We calculated the mean nearest-neighbour distances of 14 crystals of space group P6_3/mmc with rev-vdW-DF2, using VASP, and collect the results here. The mean atomic mass is included for reference and follows from the formula, not from any calculation.

```
crystal  mean atomic mass (u)  mean nearest-neighbour distance (Å)
HfRe2                   183.6                                2.730
PbSe                    143.1                                2.982
HfSe2                   112.1                                2.694
MnTe2                   103.4                                2.676
TiTe2                   101.0                                2.791
TiSe2                    68.6                                2.576
Cu                       63.5                                2.548
Ti2SbP2                  55.9                                2.496
NbS2                     52.3                                2.487
GeC                      42.3                                1.867
ZnO                      40.7                                1.890
TiS2                     37.3                                2.438
BN                       12.4                                1.449
H                         1.0                                0.751
```

As a rule, the mean nearest-neighbour distance is larger where the mean atomic mass is higher, with some exceptions. Compare HfSe2 and TiTe2. The mean atomic mass is higher for HfSe2 (112.1 u against 101.0 u), but the mean nearest-neighbour distance of HfSe2 is smaller (2.694 Å against 2.791 Å), contrary to the trend.